Calculated mean nearest-neighbour distance and surface energy of films that contain boron

The mean nearest-neighbour distance and surface energy given here for 6 films that contain boron were obtained by calculation, with MACE-MPA-0 as the method and MACE 0.3.16 as the code.

```
crystal,crystal structure,film,mean nearest-neighbour distance (Å),surface energy (J/m²)
CoW2B2(100),Immm,9.5 Å,2.08,4.024
LaNi2B2C(100),I4/mmm,3.8 Å,1.84,1.614
LuB2(11-20),P6/mmm,9.6 Å,2.04,2.532
Fe3CoB2(110),Fmm2,7.2 Å,2.06,2.786
Ni2B(100),I4/mcm,7.5 Å,2.02,3.356
Al2BN3(100),Cmc2_1,13.4 Å,1.69,2.370
```

In general, a larger mean nearest-neighbour distance goes along with a higher surface energy in these crystals, with some exceptions. The comparison between LaNi2B2C(100) and Al2BN3(100) departs from this pattern, since LaNi2B2C(100) has the larger mean nearest-neighbour distance, 1.84 Å against 1.69 Å, while its surface energy is lower, 1.614 J/m² against 2.370 J/m². Looking at the mean nearest-neighbour distance column, CoW2B2(100) stands at the top with 2.08 Å, whereas Al2BN3(100), at 1.69 Å, has the smallest mean nearest-neighbour distance of the table.